### Work function and net spin moment per atom in sheets that contain germanium, computed values

Each row is one of 6 sheets that contain germanium. The columns give the work function and net spin moment per atom. These are calculated values (PBEsol, VASP).

```
crystal    work function (eV)  net moment per atom (μB)
MnGeP2Te6                 4.4                       0.1
CrWGe2Te6                 4.6                       0.3
V2GeO2                    5.4                       0.4
MoSiGe2O6                 4.1                       0.2
CrGeTe3                   4.5                       0.6
Mn2GeO2                   4.7                       1.1
```

As a rule, a larger net spin moment per atom comes with a larger work function. There may be exceptions. Take MoSiGe2O6 and MnGeP2Te6. The net spin moment per atom of MoSiGe2O6 is larger (0.2 μB vs. 0.1 μB), but its work function is smaller (4.1 eV vs. 4.4 eV). This goes against the trend. MnGeP2Te6 has the smallest net spin moment per atom of all entries. Mn2GeO2 has the largest net spin moment per atom.